For this exercise I calculated the band gap and density of 12 crystals that contain tellurium with vdW-DF3-opt2, running Quantum ESPRESSO 7.5, and collected the results in the table below. The formula alone fixes the mean atomic mass, so this column does not depend on the calculations.

| crystal | structure | band gap (eV) | mean atomic mass (u) | density (g/cm³) |
|---|---|---|---|---|
| SnTeSe | P1 | 0.000 | 108 | 6.420 |
| Cd3Te2Se | P-3m1 | 0.000 | 112 | 7.139 |
| Bi4Te3 | R-3m | 0.000 | 174 | 8.341 |
| HgTe | zinc blende | 0.000 | 164 | 7.583 |
| AlPbTe3 | P-31m | 0.000 | 123 | 6.459 |
| CdTe | wurtzite | 0.537 | 120 | 5.638 |
| Ge3Te2Se | P3m1 | 0.568 | 92 | 5.927 |
| Pb3Te2Se | P-3m1 | 0.603 | 159 | 8.120 |
| AlGeTe3 | P-31m | 0.838 | 96 | 5.377 |
| ZnTe | zinc blende | 1.101 | 96 | 5.606 |
| ZnTe | wurtzite | 1.116 | 96 | 5.603 |
| MgTe | wurtzite | 2.398 | 76 | 3.735 |

In most cases, the crystals whose band gap is larger are those whose density is lower. Not every pair fits. The density of Pb3Te2Se is higher than that of SnTeSe (8.120 g/cm³ against 6.420 g/cm³), although the band gap of Pb3Te2Se is larger (0.603 eV against 0.000 eV).